Listed below are the change in volume per atom and distance to the site's neighbours of 8 bromine-doped crystals, as calculated with GFN1-xTB in tblite.

| crystal | crystal structure | defect | change in volume (%) | mean distance to neighbours (Å) |
|---|---|---|---|---|
| AgCl | rock salt | Br-doped, cell of 32 atoms | 1.005 | 2.88 |
| C | diamond | Br-doped, cell of 54 atoms | 5.617 | 1.98 |
| BeTe | zinc blende | Br-doped, cell of 54 atoms | 0.775 | 2.57 |
| InMo6Se8 | R-3 | Br-doped, cell of 30 atoms | 1.562 | 2.76 |
| CuCl | zinc blende | Br-doped, cell of 32 atoms | 0.936 | 2.52 |
| WMoSe4 | P-3m1 | Br-doped, cell of 36 atoms | 0.305 | 2.79 |
| TaMo3Se8 | P-6m2 | Br-doped, cell of 36 atoms | 1.079 | 2.98 |
| AlAs | zinc blende | Br-doped, cell of 54 atoms | 4.006 | 2.86 |

In this table, the distance to the site's neighbours and the change in volume per atom show no clear relation. Br-doped AgCl has a distance to the site's neighbours of 2.88 Å and Br-doped AlAs one of 2.86 Å, nearly the same. The change in volume per atom, however, comes out as 1.005 % for Br-doped AgCl and 4.006 % for Br-doped AlAs.